The values of defect formation energy and maximum gap near the Fermi level below were calculated, not measured. They cover 19 point defects in crystals that contain gallium and were obtained with PBE in ABINIT 10.8.3.

<table>
<tr><th>crystal</th><th>crystal structure</th><th>defect</th><th>defect formation energy (eV)</th><th>max. gap near the Fermi level (eV)</th></tr>
<tr><td>Zn2Ga3InO8</td><td>R-3m</td><td>O vacancy (next to 3 Ga and 1 Zn), cell of 27 atoms</td><td>4.750</td><td>0.35</td></tr>
<tr><td>YSc4GaN6</td><td>P2/m</td><td>Y-on-Sc antisite (site 1 of 2), cell of 24 atoms</td><td>0.636</td><td>0.36</td></tr>
<tr><td>GaInN2</td><td>R3m</td><td>Ga interstitial, cell of 29 atoms</td><td>5.073</td><td>0.72</td></tr>
<tr><td>AlGa4P5</td><td>Cm</td><td>P vacancy (site 4 of 5), cell of 29 atoms</td><td>3.517</td><td>0.89</td></tr>
<tr><td>Al3GaP4</td><td>P-43m</td><td>P vacancy, cell of 31 atoms</td><td>4.081</td><td>0.97</td></tr>
<tr><td>AlGa3In2N6</td><td>Cm</td><td>Al-on-Ga antisite (site 2 of 3), cell of 36 atoms</td><td>-1.848</td><td>1.10</td></tr>
<tr><td>Al3GaB2N6</td><td>Cm</td><td>Al interstitial, cell of 37 atoms</td><td>2.049</td><td>1.12</td></tr>
<tr><td>AgGaS2</td><td>I-42d</td><td>Ag vacancy, cell of 31 atoms</td><td>1.008</td><td>1.16</td></tr>
<tr><td>AlGaIn2O6</td><td>P-6m2</td><td>Li interstitial, cell of 31 atoms</td><td>0.325</td><td>1.50</td></tr>
<tr><td>GaAlP2</td><td>R3m</td><td>Al-on-Ga antisite, cell of 28 atoms</td><td>-0.411</td><td>1.64</td></tr>
<tr><td>Al2Ga3InN6</td><td>Cm</td><td>Al-on-Ga antisite (site 1 of 3), cell of 24 atoms</td><td>-1.730</td><td>1.72</td></tr>
<tr><td>Ga3InO6</td><td>Cm</td><td>O vacancy (site 2 of 6), cell of 29 atoms</td><td>3.985</td><td>1.74</td></tr>
<tr><td>Al6GaBN8</td><td>P-42m</td><td>N vacancy (next to 3 Al and 1 Ga), cell of 31 atoms</td><td>4.642</td><td>1.74</td></tr>
<tr><td>Ga4GeO8</td><td>C2/m</td><td>Ge-on-Ga antisite (4-fold site), cell of 26 atoms</td><td>1.972</td><td>1.80</td></tr>
<tr><td>Ga2O3</td><td>C2/m</td><td>H interstitial, cell of 31 atoms</td><td>1.125</td><td>1.90</td></tr>
<tr><td>YGa2InO6</td><td>R3</td><td>In-on-Y antisite, cell of 40 atoms</td><td>4.760</td><td>1.94</td></tr>
<tr><td>Al5GaN6</td><td>Cm</td><td>N vacancy (site 4 of 6), cell of 23 atoms</td><td>4.268</td><td>1.94</td></tr>
<tr><td>Al2GaN3</td><td>Cmc2_1</td><td>N vacancy (next to 4 Al), cell of 23 atoms</td><td>5.603</td><td>2.25</td></tr>
<tr><td>GaAl3N4</td><td>Cm</td><td>Li interstitial, cell of 33 atoms</td><td>3.259</td><td>3.24</td></tr>
</table>

The highest defect formation energy belongs to the N vacancy in Al2GaN3. The lowest belongs to the Al-on-Ga antisite in AlGa3In2N6. The defect formation energy and the maximum gap near the Fermi level show no clear relation in this table.

Defects here are neutral. Atoms added or removed are exchanged with the pure elements.